# Isotopically pure lattice thermal conductivity at 300 K, maximum zone-centre phonon frequency without LO shift and mean nearest-neighbour distance for crystals of space group I-4m2

For this exercise, 10 crystals of space group I-4m2 were calculated with PET-MAD-S 1.6 in UPET, and the table gives their isotopically pure lattice thermal conductivity at 300 K, maximum zone-centre phonon frequency without LO shift and mean nearest-neighbour distance.

```
crystal	lattice thermal conductivity at 300 K, single isotopes (W/(m K))	max. phonon at Γ, no LO shift (cm⁻¹)	mean nearest-neighbour distance (Å)
Al2GaN3	135.9	783	1.902
Al3Ga2P5	40.1	482	2.366
Si2Sn	48.1	442	2.494
Al3Ga2As5	34.7	393	2.456
Al2GaAs3	41.5	388	2.456
Al3Sb2As	35.0	350	2.586
Al2GaSb2As	26.3	350	2.578
Al3Ga2Sb5	32.2	331	2.669
MgZn4Te5	18.8	301	2.664
GaIn2SbAs2	9.8	236	2.605
```

The highest isotopically pure lattice thermal conductivity at 300 K in the table is that of Al2GaN3, at 135.9 W/(m K). At the other end stands GaIn2SbAs2, with 9.8 W/(m K). Crystals with a higher isotopically pure lattice thermal conductivity at 300 K mostly have a higher maximum zone-centre phonon frequency without LO shift as well. Not every pair follows this. Although Si2Sn has a higher isotopically pure lattice thermal conductivity at 300 K than Al3Ga2P5 (48.1 W/(m K) against 40.1 W/(m K)), its maximum zone-centre phonon frequency without LO shift is lower (442 cm⁻¹ against 482 cm⁻¹). In the series Al3Ga2P5 40.1 W/(m K), Al3Ga2As5 34.7 W/(m K), Al3Ga2Sb5 32.2 W/(m K), only one element changes, and the isotopically pure lattice thermal conductivity at 300 K decreases every time it is replaced by the next heavier one.